The table lists 10 crystals that contain sulfur with their minimum direct gap and effective electron mass. All values were calculated with MGGAC in VASP 6.6.1. The crystal structures had been relaxed with HSE06 before these calculations.

\begin{tabular}{lrrr}
\hline
crystal & structure & minimum direct gap (eV) & electron mass (mₑ) \\
\hline
Ag2HgGeSe2S2 & Fmm2 & 0.8 & 0.1 \\
CdAg2GeSe2S2 & Fmm2 & 1.1 & 0.2 \\
MgGe2SeS2 & I4/mmm & 0.9 & 0.2 \\
ZnAg2GeSe2S2 & Fmm2 & 1.0 & 0.2 \\
CdAg2SiSe2S2 & C2 & 1.8 & 0.2 \\
MgAg2GeSe2S2 & Fmm2 & 1.4 & 0.2 \\
MgPb2SeS2 & I4/mmm & 1.7 & 0.3 \\
Mg5HgSe2S4 & P3m1 & 2.3 & 0.3 \\
MgSn2SeS2 & I4/mmm & 1.1 & 0.3 \\
ScInS2 & P6\_3/mmc & 1.8 & 0.4 \\
\hline
\end{tabular}

The effective electron mass mostly rises with the minimum direct gap. Crystals with a larger minimum direct gap usually show a larger effective electron mass. CdAg2SiSe2S2 and MgSn2SeS2 form an exception. The minimum direct gap of CdAg2SiSe2S2 is 1.8 eV, against 1.1 eV for MgSn2SeS2. The effective electron mass of CdAg2SiSe2S2 is 0.2 mₑ, which is smaller than the 0.3 mₑ of MgSn2SeS2. Among these crystals, the minimum direct gap is largest for Mg5HgSe2S4 (2.3 eV). It is smallest for Ag2HgGeSe2S2 (0.8 eV). Among the crystals, 5 contain germanium. Their mean minimum direct gap is 1.0 eV, against 1.7 eV for the rest. In the series MgGe2SeS2 0.9 eV, MgSn2SeS2 1.1 eV, MgPb2SeS2 1.7 eV, only one element changes, moving down its group. The minimum direct gap increases every time.